**Densities of states near the Fermi level of crystals of space group Immm**

What follows is a table of densities of states near the Fermi level for 15 crystals of space group Immm, computed with LDA in CP2K 2026.2. All calculations start from structures already relaxed with r2SCAN. Mean atomic mass in the table comes from the formula, not from the calculations.

\begin{tabular}{lrr}
\hline
crystal & mean atomic mass (u) & DOS within 0.2 eV of the Fermi level (states/eV per atom) \\
\hline
ScTi2N3 & 30.5 & 0.354 \\
AlCu2Ag2 & 74.0 & 0.274 \\
KNi2Sb2P2 & 66.0 & 0.425 \\
ZrTi2C3 & 37.2 & 0.155 \\
CoNi2Si6 & 38.3 & 0.155 \\
Ti4VN5 & 31.2 & 0.517 \\
V3B4 & 28.0 & 0.414 \\
In3SbTe2 & 120.2 & 0.308 \\
Ca2CuO3 & 31.9 & 0.116 \\
Al2GaInTe3Se & 87.5 & 0.397 \\
Sc3CoC4 & 30.2 & 0.398 \\
ZrTi2N3 & 38.2 & 0.418 \\
Y2AlSi2 & 52.2 & 0.478 \\
Cd5Se4S & 91.0 & 0.345 \\
VNi2 & 56.1 & 0.866 \\
\hline
\end{tabular}

No clear trend links density of states near the Fermi level to mean atomic mass in this set.